Computed elastic constant C13 and lattice parameter a of crystals of space group I-4 that contain nitrogen

I calculated the elastic constant C13 and lattice parameter a of 11 crystals of space group I-4 that contain nitrogen with GFN1-xTB, using tblite, and collected the results in the following table.

```
crystal    C13 (GPa)  a (Å)
In4As2PN        51.2   5.82
Al4As2PN        59.4   5.34
Si4GePbN8      118.7   6.81
Si5PbN8        134.2   6.78
TiSi4GeN8      143.3   6.66
Si5SnN8        143.5   6.71
ZrSi4GeN8      151.8   6.83
HfSi5N8        152.8   6.75
TiSi5N8        159.7   6.62
ZrSi5N8        160.9   6.77
Si5CN8         179.7   6.51
```

No clear relation between lattice parameter a and elastic constant C13 could be seen in this table.